Comparison of change in volume per atom, substitution energy and distance to the site's neighbours across point defects in crystals that contain cobalt

Calculations with MACE-MPA-0 in MACE 0.3.16 gave the change in volume per atom, substitution energy and distance to the site's neighbours of the 14 point defects in crystals that contain cobalt shown below.

| crystal | crystal structure | defect | change in volume (%) | substitution energy (eV) | mean distance to neighbours (Å) |
|---|---|---|---|---|---|
| Co2NiSi6 | P-3m1 | Li-doped, cell of 36 atoms | 0.057 | 2.7 | 2.35 |
| CoPtSi4 | R-3m | Ni-doped, cell of 24 atoms | 0.430 | 0.5 | 2.38 |
| CoWP | Pnma | Zn-doped, cell of 24 atoms | 1.619 | 2.2 | 2.38 |
| CoNiSi4 | R-3m | Ir-doped, cell of 24 atoms | 2.079 | -0.2 | 2.45 |
| CoSi2 | fluorite | Ir-doped, cell of 24 atoms | 2.179 | 0.2 | 2.45 |
| Ti4Co4SbAs3 | P-43m | Ta-doped, cell of 24 atoms | 0.468 | 1.2 | 2.48 |
| Co3W | P6_3/mmc | V-doped, cell of 24 atoms | -0.693 | -0.3 | 2.53 |
| GaCo3 | P6_3/mmc | Al-doped, cell of 24 atoms | -0.167 | -0.5 | 2.54 |
| Ti3Co3SiGe2 | P-6 | Al-doped, cell of 27 atoms | 0.154 | 0.9 | 2.56 |
| Al2CoNi | P4/mmm | Ga-doped, cell of 32 atoms | 1.815 | 1.9 | 2.59 |
| Al3CoNi2 | P-3m1 | Ga-doped, cell of 36 atoms | 1.582 | 1.6 | 2.62 |
| Co2Mo | I4_1/amd | W-doped, −1.2% biaxial strain in the (001) plane, cell of 24 atoms | -0.024 | -0.1 | 2.75 |
| TiAl5CoMo | P4/mmm | Sc-doped, cell of 32 atoms | 2.531 | -0.6 | 2.89 |
| ZrTiCoSi2 | I-4m2 | Mn-doped, cell of 25 atoms | -0.559 | 2.8 | 3.07 |

The largest distance to the site's neighbours in the table belongs to Mn-doped ZrTiCoSi2 (3.07 Å), the smallest to Li-doped Co2NiSi6 (2.35 Å). No clear relation between substitution energy and distance to the site's neighbours is apparent in this table. The defects carry no charge. Atoms removed or added are exchanged with the pure elements.